In the table, calculated values of the electron affinity and minimum direct gap are given for 7 films that contain nitrogen. The calculations were performed with the unnamed plane-wave code at the r2SCAN+D3(BJ)-ATM level.

```
crystal        crystal structure                    film  electron affinity (eV)  minimum direct gap (eV)
TaNO(010)                 P2_1/c                  10.1 Å                   2.258                      0.9
Hf2CN4(10-11)              P-3m1                   5.7 Å                   2.628                      3.3
Sc3InN4(110)              P4/mmm                  11.4 Å                   2.789                      1.2
MgGeN2(100)               Pna2_1                  11.0 Å                   3.220                      1.8
YSc4InN6(110)                  –  9 Å, In at the surface                   3.367                      0.9
YSc4GaN6(110)                  –  9 Å, Ga at the surface                   3.620                      0.8
InN(10-10)              wurtzite                  12.3 Å                   4.867                      0.3
```

Of all entries, InN(10-10) has the largest electron affinity and TaNO(010) the smallest, with 4.867 eV and 2.258 eV respectively. Where the minimum direct gap is larger, the electron affinity is mostly smaller.

Not every pair fits. For MgGeN2(100) the minimum direct gap is 1.8 eV and the electron affinity is 3.220 eV. For TaNO(010) they are 0.9 eV and 2.258 eV. The electron affinity of MgGeN2(100) is larger, although its minimum direct gap is larger. Averaged over the 3 crystals that contain indium, the electron affinity is 3.674 eV. For the remaining crystals, the average is 2.932 eV.